Volume per atom, lattice parameter b and density of crystals of space group Pnma

This table holds calculated volume per atom, lattice parameter b and density for 14 crystals of space group Pnma. The method was AM05, and the program SIESTA 5.4.2. The mean atomic mass requires no calculation of the kind described here. It is fixed by the formula.

```
crystal  mean atomic mass (u)  volume per atom (Å³)  b (Å)  density (g/cm³)
TiSi                       38                 14.52   3.62             4.34
NiSi                       43                 11.74   3.32             6.13
TiNiSi                     45                 12.82   3.63             5.81
PdSi                       67                 14.45   3.41             7.73
CuAgS                      68                 16.89   3.97             6.67
PbF2                       82                 16.29   3.91             8.33
TiTaSi                     86                 15.90   3.42             8.95
PdGe                       90                 15.92   3.47             9.34
PbCl2                      93                 26.48   4.56             5.81
HfPdSi                    104                 15.73   3.84            11.01
PtSi                      112                 14.84   3.59            12.48
PdSn                      113                 19.11   4.00             9.78
CsPbBr3                   116                 39.24   4.63             4.91
HfPtSi                    134                 15.77   3.87            14.10
```

- The data show that a larger volume per atom is usually found alongside a larger lattice parameter b.
- An exception is found in TiNiSi and TiTaSi: the lattice parameter b of TiNiSi is larger (3.63 Å against 3.42 Å), but its volume per atom of 12.82 Å³ is smaller than the 15.90 Å³ of TiTaSi.
- A further exception concerns HfPdSi and PdGe. HfPdSi has the larger lattice parameter b of the two (3.84 Å against 3.47 Å), yet its volume per atom is smaller than that of PdGe (15.73 Å³ against 15.92 Å³).